Calculated maximum zone-centre phonon frequency without LO shift and mean nearest-neighbour distance of crystals that contain sodium

We calculated the maximum zone-centre phonon frequency without LO shift and mean nearest-neighbour distance of 8 crystals that contain sodium with SevenNet-l3i5, using SevenNet, and collected the results in the table.

```
crystal	structure	max. phonon at Γ, no LO shift (cm⁻¹)	mean nearest-neighbour distance (Å)
Na3NbO8	I-42m	937.5	1.775
NaScTi2O6	I-42m	804.7	2.035
Na2LiNbO4	P-6m2	763.2	2.069
NaLaSn2O6	I-42m	719.0	2.166
NaAuSe	Cmme	258.3	2.554
KNa2Cl3	Immm	190.1	2.862
NaBiS2	R-3m	234.4	2.876
Na3P	P6_3/mmc	221.9	2.885
```

- Where the maximum zone-centre phonon frequency without LO shift is higher, the mean nearest-neighbour distance is usually smaller.
- One pair that goes against it is NaBiS2 (maximum zone-centre phonon frequency without LO shift 234.4 cm⁻¹, mean nearest-neighbour distance 2.876 Å) and KNa2Cl3 (maximum zone-centre phonon frequency without LO shift 190.1 cm⁻¹, mean nearest-neighbour distance 2.862 Å). NaBiS2 has the higher maximum zone-centre phonon frequency without LO shift, yet its mean nearest-neighbour distance is larger.
- Start with the extremes: the mean nearest-neighbour distance is largest for Na3P, at 2.885 Å, and smallest for Na3NbO8, at 1.775 Å.

Keep in mind that such calculations cannot show whether every one of these crystals can be made, and some are known only on paper.